We calculated the density of states near the Fermi level and work function of 9 films that contain silicon. The method was vdW-DF-cx, and the program was SIESTA 5.4.2. All calculations start from structures that r2SCAN had already relaxed.

| crystal | crystal structure | film | DOS within 0.2 eV of the Fermi level (states/eV per atom) | work function (eV) |
|---|---|---|---|---|
| PdPtSi(100) | I-4m2 | 6.0 Å | 0.221 | 4.94 |
| Si7C(100) | C2/m | 3.7 Å | 0.453 | 4.61 |
| NbWSi4(100) | Cmmm | 9.1 Å | 0.552 | 4.08 |
| TiIrSi2(010) | Pmc2_1 | 4.6 Å | 0.711 | 4.77 |
| ZrNi2Si2(100) | I4/mmm | 11.2 Å | 0.762 | 4.42 |
| TiSi(110) | Pnma | 6.3 Å | 0.784 | 3.89 |
| TiNiSiGe(100) | Pmn2_1 | 5.8 Å | 0.806 | 4.33 |
| HfNi2Si(001) | Pmma | 6.0 Å | 0.866 | 3.68 |
| TaWSi(010) | Ima2 | 6.0 Å | 0.869 | 3.85 |

Density of states near the Fermi level and work function tend to move in opposite directions. Where the density of states near the Fermi level is higher, the work function is usually smaller. Compare ZrNi2Si2(100) with NbWSi4(100). The density of states near the Fermi level is 0.762 states/eV per atom for ZrNi2Si2(100) and 0.552 states/eV per atom for NbWSi4(100). The work function, however, is 4.42 eV for ZrNi2Si2(100) and 4.08 eV for NbWSi4(100), so that of ZrNi2Si2(100) is larger. The work function of PdPtSi(100) is the largest in this set, at 4.94 eV. At the other end, HfNi2Si(001) has a work function of 3.68 eV.